## A table of lattice parameter c and Fermi velocity for crystals of space group I4/mmm that contain gallium

The table below lists the lattice parameter c and Fermi velocity of 6 crystals of space group I4/mmm that contain gallium. All values were calculated with r2SCAN in the unnamed code.

| crystal | c (Å) | mean Fermi velocity (×10⁵ m/s) |
|---|---|---|
| V2Ga | 8.4256 | 2.88 |
| ZrGa3 | 9.1240 | 8.02 |
| TiGa2 | 10.7164 | 4.87 |
| TaGa3 | 8.6652 | 3.87 |
| TiGa3 | 8.7339 | 6.02 |
| GaCu2 | 8.0922 | 11.19 |

Among these crystals, the Fermi velocity is highest for GaCu2 and lowest for V2Ga, with values of 11.19 ×10⁵ m/s and 2.88 ×10⁵ m/s respectively. We find no clear connection between lattice parameter c and Fermi velocity among these crystals.